I calculated the density, lattice parameter b, lattice parameter c and volume per atom of 6 crystals of space group Cmme that contain phosphorus with PBEsol in VASP 6.6.1, and the table below lists the results.

\begin{tabular}{lrrrr}
\hline
crystal & density (g/cm³) & b (Å) & c (Å) & volume per atom (Å³) \\
\hline
Zn3AsP & 5.34 & 8.240 & 5.79 & 18.8 \\
Mg3AsP & 2.66 & 8.705 & 6.07 & 22.4 \\
Mg3SbP & 3.08 & 9.551 & 6.26 & 24.3 \\
Cd3AsP & 6.05 & 9.008 & 6.27 & 24.3 \\
Cd3SbP & 6.31 & 9.783 & 6.60 & 25.8 \\
Cd3BiP & 7.43 & 10.603 & 6.34 & 25.8 \\
\hline
\end{tabular}

As a rough rule, a larger lattice parameter c comes with a larger volume per atom in these crystals. Mean volume per atom: 25.3 Å³ over the 3 crystals that contain cadmium, 21.8 Å³ over all others.